Using VASP with PBEsol, we computed the ionisation energy and minimum direct gap of 7 films with (001) faces, and the table reports the results. Relaxation of the crystal structures had been carried out earlier, with PBE.

| crystal | crystal structure | film | ionisation energy (eV) | minimum direct gap (eV) |
|---|---|---|---|---|
| AlPO4(001) | P2_1 | 4.5 Å | 8.3 | 5.49 |
| In2WO6(001) | P4_2/mnm | 19.3 Å | 4.8 | 1.24 |
| Mg2ZnO3(001) | Immm | 13.6 Å | 4.4 | 1.39 |
| ZrTiO4(001) | P2_1 | 10.3 Å | 4.4 | 2.65 |
| PdTe2(001) | Pa-3 | 6.8 Å | 4.9 | 0.43 |
| NaBiO2(001) | C2/c | 4.8 Å | 4.8 | 2.33 |
| Y2HfO5(001) | Cmcm | 5.4 Å | 4.1 | 2.86 |

Sorting the crystals by minimum direct gap does not bring any clear order into their ionisation energies. Among these crystals, AlPO4(001) has the largest minimum direct gap, 5.49 eV, and PdTe2(001) the smallest, 0.43 eV.